Point defects in crystals that contain carbon and their density of states near the Fermi level and defect formation energy

Calculations with CP2K 2026.2 at the PBEsol level furnish the density of states near the Fermi level and defect formation energy of the 19 point defects in crystals that contain carbon collected in the following table.

| crystal | crystal structure | defect | DOS within 0.4 eV of the Fermi level (states/eV per atom) | defect formation energy (eV) |
|---|---|---|---|---|
| Nb2C | CdI2 type | H interstitial, −1% biaxial strain in the (0001) plane, cell of 28 atoms | 0.5 | -0.79 |
| NbSiC2 | P3m1 | Si-on-Nb antisite, cell of 36 atoms | 0.4 | -0.61 |
| Si2GeC | P3m1 | Ge-on-C antisite, cell of 36 atoms | 0.2 | -0.58 |
| Ga2CO | P3m1 | Li interstitial, cell of 37 atoms | 0.1 | -0.39 |
| TaNbVC3 | C2/m | Nb-on-Ta antisite, cell of 24 atoms | 0.4 | 0.19 |
| LaYB4C4 | P4/m | La-on-Y antisite, cell of 40 atoms | 0.2 | 0.27 |
| ZrHfC2 | P4/nmm | Zr-on-Hf antisite, cell of 32 atoms | 0.1 | 0.30 |
| Si3GeC2 | C222 | C vacancy (site 2 of 3), cell of 23 atoms | 0.1 | 0.34 |
| TiAl2Mo3C2 | P3m1 | Al-on-Mo antisite (site 2 of 3), cell of 32 atoms | 0.5 | 1.05 |
| Hf2TaC3 | P-3m1 | C vacancy (next to 6 Hf), cell of 23 atoms | 0.2 | 1.54 |
| Nb2CN | R-3m | N vacancy, cell of 27 atoms | 0.3 | 1.63 |
| Ge2PbC3 | P3m1 | Pb-on-Ge antisite (site 2 of 2), cell of 24 atoms | 0.2 | 1.81 |
| Cr2GaC | P6_3/mmc | Ga vacancy, cell of 31 atoms | 0.9 | 1.95 |
| HfTi3CN | Amm2 | C-on-N antisite, cell of 24 atoms | 0.6 | 2.35 |
| Si2GeSnC2 | I-4m2 | C interstitial, cell of 55 atoms | 0.1 | 2.56 |
| Si14GeC | P3m1 | Si vacancy (site 3 of 14), cell of 47 atoms | 0.1 | 2.67 |
| WSiC2 | P6_3mc | Si vacancy, cell of 31 atoms | 0.4 | 4.24 |
| TiTaNbC3 | P3m1 | Ta vacancy, cell of 23 atoms | 0.3 | 6.22 |
| TiNbC2 | R-3m | Ti vacancy, cell of 27 atoms | 0.3 | 7.13 |

As far as these crystals are concerned, the density of states near the Fermi level and the defect formation energy seem to vary independently. The extremes of defect formation energy are found in the Ti vacancy in TiNbC2 (7.13 eV) and the H interstitial in Nb2C (-0.79 eV). If one separates the 4 crystals that contain titanium from the others, the mean defect formation energy is 4.19 eV in the first group and 1.01 eV in the second.